We computed the maximum zone-centre phonon frequency without LO shift, Debye temperature and elastic constant C12 of 12 crystals that contain germanium at the MACE-MPA-0 level in MACE 0.3.16, and the table gathers the values.

| crystal | max. phonon at Γ, no LO shift (cm⁻¹) | elastic Debye temperature (K) | C12 (GPa) |
|---|---|---|---|
| HfTaGe2 (P4/mmm) | 202.8 | 265.6 | 150.0 |
| ZrHfSiGeSe8 (I-4) | 262.1 | 192.3 | 45.6 |
| Ge11Sn (P3m1) | 267.9 | 302.5 | 44.7 |
| Pd2SiGe (Pmm2) | 276.8 | 296.5 | 112.5 |
| TiRu2Ge (P4/mmm) | 284.1 | 465.6 | 173.4 |
| TiNiGe (P-62m) | 290.4 | 449.7 | 97.1 |
| Pd3Pt3Si2Ge (P-6) | 334.5 | 257.8 | 170.1 |
| WGeC2 (P-4m2) | 577.5 | 381.3 | 124.2 |
| Zr2GeO6 (P-3m1) | 582.9 | 532.9 | 161.9 |
| ZrSi5Ge2C4 (R3) | 606.4 | 483.1 | 96.0 |
| MgGeN2 (I-42d) | 698.8 | 620.3 | 106.4 |
| Mg4SiGeO8 (F-43m) | 745.4 | 784.8 | 100.8 |

- Broadly, where the maximum zone-centre phonon frequency without LO shift is higher, the Debye temperature is higher too.
- Pd3Pt3Si2Ge and Ge11Sn run against this pattern. Pd3Pt3Si2Ge has the higher maximum zone-centre phonon frequency without LO shift (334.5 cm⁻¹ vs. 267.9 cm⁻¹), and still its Debye temperature, 257.8 K, is lower than the 302.5 K found for Ge11Sn.
- The tendency also fails for WGeC2 compared with TiRu2Ge. The maximum zone-centre phonon frequency without LO shift of WGeC2 is higher (577.5 cm⁻¹ against 284.1 cm⁻¹), and yet its Debye temperature is lower than that of TiRu2Ge (381.3 K against 465.6 K).
- Mg4SiGeO8 has the highest maximum zone-centre phonon frequency without LO shift in the table, at 745.4 cm⁻¹, and HfTaGe2 has the lowest maximum zone-centre phonon frequency without LO shift, at 202.8 cm⁻¹.